Crystals of space group Pm-3m: mean nearest-neighbour distance, transverse speed of sound and density

This covers 12 crystals of space group Pm-3m. For each one the table gives mean nearest-neighbour distance, transverse speed of sound and density, calculated with PBE in the unnamed plane-wave code.

| crystal | mean nearest-neighbour distance (Å) | transverse speed of sound (km/s) | density (g/cm³) |
|---|---|---|---|
| Sc4C3N | 2.320 | 4.8 | 3.8 |
| Sc3InB | 2.538 | 3.6 | 4.2 |
| Ba3SrO4 | 2.746 | 2.6 | 5.6 |
| Al8Fe4CoNi3 | 2.473 | 4.3 | 5.9 |
| Al8Fe4Co3Ni | 2.467 | 4.5 | 6.0 |
| Sc3HfN4 | 2.256 | 5.1 | 6.7 |
| Y4Bi3Sb | 3.150 | 2.1 | 7.3 |
| ZnCd3O4 | 2.341 | 2.5 | 7.5 |
| Lu3ScS4 | 2.675 | 2.5 | 7.6 |
| ZrIn3N4 | 2.362 | 2.9 | 7.7 |
| Lu3PbS4 | 2.777 | 2.1 | 8.3 |
| Hf4C3N | 2.313 | 3.9 | 12.8 |

I split the table. The 4 crystals that contain nitrogen average 4.2 km/s in transverse speed of sound. The remaining ones average 3.0 km/s. If you sort by transverse speed of sound, the mean nearest-neighbour distance mostly drops as you go. A higher transverse speed of sound tends to mean a smaller mean nearest-neighbour distance. Sc3InB and ZnCd3O4 go against this. Sc3InB has the higher transverse speed of sound of the two (3.6 km/s against 2.5 km/s), but its mean nearest-neighbour distance is larger: 2.538 Å against 2.341 Å. Another case is Al8Fe4CoNi3 against ZrIn3N4. With 4.3 km/s against 2.9 km/s, Al8Fe4CoNi3 has the higher transverse speed of sound. Even so, its mean nearest-neighbour distance is larger: 2.473 Å for Al8Fe4CoNi3 and 2.362 Å for ZrIn3N4. Keep in mind that PBE usually overestimates volumes slightly. The densities are then slightly low.